### Crystals of two elements: calculated volume per atom and maximum zone-centre phonon frequency without LO shift

Using PBEsol as implemented in VASP, we computed the volume per atom and maximum zone-centre phonon frequency without LO shift of 11 crystals of two elements. The table below summarizes these values.

```
crystal,structure,volume per atom (Å³),"max. phonon at Γ, no LO shift (cm⁻¹)"
TaC,WC type,11.3,522.0
SrGa2,P6/mmm,25.0,223.8
NbMn,Cmmm,14.0,276.4
TiSe,WC type,16.5,292.9
SbO2,C2/c,12.8,768.8
Fe3Ag,Cu3Au type,12.6,278.3
Al3Ni5,Cmmm,11.3,404.6
SiC,P-3m1,10.7,938.9
SrIr2,cubic Laves,18.6,196.8
TiO2,Pbca,10.7,841.8
GaSb,P4_2/mnm,30.2,230.8
```

The volume per atom of SbO2 (12.8 Å³) is close to that of Fe3Ag (12.6 Å³), whereas their maximum zone-centre phonon frequency without LO shift is clearly different (768.8 cm⁻¹ and 278.3 cm⁻¹). The volume per atom and the maximum zone-centre phonon frequency without LO shift largely run against each other, so a larger volume per atom mostly comes with a lower maximum zone-centre phonon frequency without LO shift. Compare SbO2 with Al3Ni5. The volume per atom is larger for SbO2 (12.8 Å³ against 11.3 Å³), but the maximum zone-centre phonon frequency without LO shift of SbO2 is higher (768.8 cm⁻¹ against 404.6 cm⁻¹).